# Crystals of space group P1 compared by volume per atom, net spin moment per atom and formation energy

We calculated the volume per atom, net spin moment per atom and formation energy of 10 crystals of space group P1 with PBE+U, running the calculations in VASP. The table gathers the results. One column needs no calculation at all: the mean atomic mass comes straight from the formula.

```
crystal	volume per atom (Å³)	net moment per atom (μB)	mean atomic mass (u)	formation energy (eV/atom)
BaV4Mn3O12	11.1	0.95	35	-2.42
Zn4FeO5	12.6	0.40	40	-1.70
Ti2ZnCoO6	10.6	0.30	32	-2.71
VMn5Cr6O16	11.4	0.21	32	-2.27
Na11Li3Ni2O9	13.3	0.16	21	-1.49
Cs4CaCo3F12	17.9	0.15	49	-2.93
Sr4MgV3O12	12.2	0.05	36	-2.95
Fe6WO12	10.7	0.00	37	-1.76
CoBi3O6	14.9	0.00	78	-1.46
Mn4B6O15	12.1	0.00	21	-2.48
```

If you look for a link between volume per atom and formation energy here, you will not find a clear one. Compare Ti2ZnCoO6 and Fe6WO12. Their volume per atom is almost identical (10.6 Å³ and 10.7 Å³), while their formation energy differs clearly (−2.71 eV/atom and −1.76 eV/atom).